### Calculated mean nearest-neighbour distance and surface energy for films that contain rubidium

For 14 films that contain rubidium, the mean nearest-neighbour distance and surface energy were calculated with PET-OMAD-S using UPET, and the results are collected below.

```
crystal,crystal structure,film,mean nearest-neighbour distance (Å),surface energy (J/m²)
RbBa2PCl2(11-20),P-6m2,4.5 Å,3.0412,0.329
RbNaTiF6(110),F-43m,12.0 Å,2.0194,0.289
Rb5Sr2Bi3(100),I4/mmm,8.8 Å,3.5644,0.279
Rb2S3(100),Cmc2_1,7.4 Å,2.5474,0.208
Rb2Se3(110),Cmc2_1,12.5 Å,2.7833,0.168
Rb2NiF6(110),Fm-3m,5.9 Å,2.0205,0.166
Rb3Sb(0001),P6_3/mmc,11.1 Å,3.6764,0.153
CsRbCl2(10-10),P-3m1,12.0 Å,3.2283,0.151
Rb3I2Br(110),P4/mmm,12.1 Å,3.5773,0.127
RbInTe2(101),I4/mcm,5.6 Å,3.0206,0.122
RbCl(001),rock salt,13.1 Å,3.2433,0.109
Rb2WCl6(111),Fm-3m,5.7 Å,2.5829,0.078
RbLaCl4(11-20),R-3m,5.1 Å,2.8326,0.056
Rb2SbCl6(111),Fm-3m,11.7 Å,2.7267,0.047
```

The highest surface energy belongs to RbBa2PCl2(11-20), and the lowest to Rb2SbCl6(111). Knowing the surface energy of a crystal in this table tells you little about its mean nearest-neighbour distance. Although the surface energy is almost the same for Rb2Se3(110) and Rb2NiF6(110), at 0.168 J/m² and 0.166 J/m², the mean nearest-neighbour distance differs clearly: 2.7833 Å against 2.0205 Å.